13 crystals of two elements were calculated with WC in SIESTA. The table gives their density, mean nearest-neighbour distance and formation energy.

```
crystal,structure,density (g/cm³),mean nearest-neighbour distance (Å),formation energy (eV/atom)
Sn3N4,P6_3/m,5.76,2.05,0.138
Si7Sn,R-3m,3.01,2.40,0.076
Zn3Al,Cu3Au type,6.51,2.72,-0.019
Ti3Ag,Pm-3n,6.36,2.62,-0.029
AgAu,R-3m,14.79,2.89,-0.039
NbW,Cmmm,13.86,2.78,-0.058
VZn3,Cu3Au type,7.78,2.65,-0.074
TiSi,I-4m2,4.04,2.50,-0.336
Ti3Au,Pm-3n,8.76,2.60,-0.402
V2S5,I4/mmm,2.18,2.19,-0.428
FeS,Pnma,6.27,2.20,-0.455
PbS,rock salt,7.60,2.97,-0.650
In2O3,R-3c,7.07,2.15,-1.610
```

Of all entries, PbS reaches the largest mean nearest-neighbour distance (2.97 Å), while Sn3N4 has the smallest (2.05 Å). Where the density is higher, the mean nearest-neighbour distance is usually larger too. In2O3 and TiSi go against this: In2O3 has the higher density (7.07 g/cm³ against 4.04 g/cm³), yet its mean nearest-neighbour distance is smaller, 2.15 Å against 2.50 Å.